Using VASP, mBJ calculations were carried out for 9 crystals of three elements. The table holds their calculated minimum direct gaps. All structures were taken from prior relaxations with HSE06. No calculation was needed for the mean atomic mass, which followed from the formula.

| crystal | minimum direct gap (eV) | mean atomic mass (u) |
|---|---|---|
| Au2MoO4 (spinel) | 1.70 | 79.1 |
| LaCuO2 (R-3m) | 2.86 | 58.6 |
| ZnAl2Se4 (I-42m) | 3.05 | 62.2 |
| CdPb4Te5 (C2/m) | 1.41 | 157.9 |
| Na3SbSe4 (I-43m) | 1.90 | 63.3 |
| BiFeO3 (R3c) | 2.43 | 62.6 |
| SrWO4 (I4_1/a) | 5.52 | 55.9 |
| Zn6SeS5 (P-62m) | 1.86 | 52.6 |
| HfSiO4 (I4_1/amd) | 7.37 | 45.1 |

In general, the minimum direct gap was smaller where the mean atomic mass was higher. An exception appeared between ZnAl2Se4 and Zn6SeS5. The mean atomic mass was 62.2 u for ZnAl2Se4 and 52.6 u for Zn6SeS5, but the minimum direct gap was 3.05 eV and 1.86 eV, so the minimum direct gap of ZnAl2Se4 was larger. Of all entries, HfSiO4 gave the largest minimum direct gap (7.37 eV) and CdPb4Te5 the smallest (1.41 eV).